# Results for sheets that contain selenium: mean nearest-neighbour distance and energy above the bulk

For each of 10 sheets that contain selenium, the table gives the mean nearest-neighbour distance and energy above the bulk as calculated with CHGNet 0.3.0+D3(BJ) in the chgnet package.

```
crystal	form	mean nearest-neighbour distance (Å)	energy above the bulk (J/m²)
Al2SeS	single layer	2.38	0.59
MoSeS	single layer	2.45	0.50
WSeS	single layer	2.46	0.54
MoSe2	4 layers	2.53	0.55
WSe2	single layer	2.54	0.52
YGaSe3	single layer	2.55	0.31
Hg3AsSe4I	2 layers	2.59	0.37
SnSeS	single layer	2.63	0.39
HfSe2	4 layers	2.66	0.46
InSe	single layer	2.68	0.37
```

In this set, InSe has the largest mean nearest-neighbour distance and Al2SeS the smallest mean nearest-neighbour distance, with values of 2.68 Å and 2.38 Å. Crystals with a higher energy above the bulk mostly have a smaller mean nearest-neighbour distance. The tendency does not hold for HfSe2 and YGaSe3. With 0.46 J/m² against 0.31 J/m², HfSe2 has the higher energy above the bulk, but its mean nearest-neighbour distance, 2.66 Å, is larger than that of YGaSe3, 2.55 Å.